Crystals of three elements compared by density and bulk modulus

The table lists the density and bulk modulus of 9 crystals of three elements, all calculated with PET-OMAD-S in UPET.

\begin{tabular}{lrrr}
\hline
crystal & structure & density (g/cm³) & bulk modulus (GPa) \\
\hline
NbVN2 & P-62m & 7.4 & 304.7 \\
Sc2InN3 & P-3m1 & 5.9 & 196.8 \\
NbReSi4 & C2/m & 8.0 & 194.6 \\
Cd8Se5S3 & P2/m & 6.7 & 73.3 \\
CaMgS2 & P4/mmm & 2.7 & 66.7 \\
Mg5Te3Se2 & C2/m & 4.7 & 54.1 \\
InAlSb2 & I-42d & 5.1 & 46.8 \\
Al2InSb3 & Imm2 & 4.8 & 45.4 \\
K2Na3Cl5 & I4/mmm & 2.1 & 20.9 \\
\hline
\end{tabular}

No crystal in the table exceeds the density of NbReSi4, and none falls below that of K2Na3Cl5. The density and the bulk modulus tend to move together. Where the density is higher, the bulk modulus is mostly higher too. An exception appears between InAlSb2 (density 5.1 g/cm³, bulk modulus 46.8 GPa) and CaMgS2 (density 2.7 g/cm³, bulk modulus 66.7 GPa). The density is higher for InAlSb2, but its bulk modulus is lower.